Calculated surface energy and mean nearest-neighbour distance of films that contain sulfur

The table below lists the surface energy and mean nearest-neighbour distance of 8 films that contain sulfur, calculated with SevenNet-0 in SevenNet.

```
crystal          crystal structure   film  surface energy (J/m²)  mean nearest-neighbour distance (Å)
Ti2FeS4(001)                  C2/m  5.3 Å                  0.431                                 2.39
LiGaS2(110)                  I-42d  6.0 Å                  0.468                                 2.27
GaCuS2(11-20)                 P3m1  7.5 Å                  0.227                                 2.25
Sr2FeCuSO3(100)             P4/nmm  7.7 Å                  0.658                                 2.17
AgGaS2(110)                  I-42d  8.0 Å                  0.340                                 2.33
TiSnS4(110)                   Imma  5.1 Å                  0.229                                 2.36
LaSO(110)                     Cmce  5.4 Å                  0.727                                 2.17
MgPbSeS(11-20)               P-6m2  7.9 Å                  0.135                                 2.66
```

By and large, mean nearest-neighbour distance decreases as surface energy increases across these crystals. Against the tendency, Ti2FeS4(001) shows a higher surface energy than GaCuS2(11-20) (0.431 J/m² vs. 0.227 J/m²), while its mean nearest-neighbour distance is larger (2.39 Å vs. 2.25 Å).